We calculated the band gap and effective electron mass of 8 crystals that contain iron with PBE, using CP2K. The results are summarized in the table. The crystal structures had been relaxed with PBEsol before these calculations. The mean atomic mass is not a result of the calculations. It follows directly from the formula.

```
crystal	band gap (eV)	electron mass (mₑ)	mean atomic mass (u)
AlFe2BiO6 (R3)	0.7	1.60	44.4
Sc2FeBiO6 (Cm)	1.3	5.09	45.1
LaAlFe2O6 (R3)	0.8	2.32	37.4
LaGa2FeO6 (I-42m)	0.7	1.72	43.0
AlFeAs2O6 (R3m)	0.9	2.92	32.9
HfFe2MoSb2 (R3m)	0.4	0.39	104.9
MgFePbH6 (F-43m)	0.7	0.79	32.6
GaFeSb2O6 (R3)	0.9	5.10	46.5
```

As a rule, the band gap is larger where the effective electron mass is larger, though the trend is not strict. For GaFeSb2O6 and Sc2FeBiO6, the relation is reversed. The effective electron mass of GaFeSb2O6 is larger (5.10 mₑ against 5.09 mₑ), but its band gap is smaller (0.9 eV against 1.3 eV).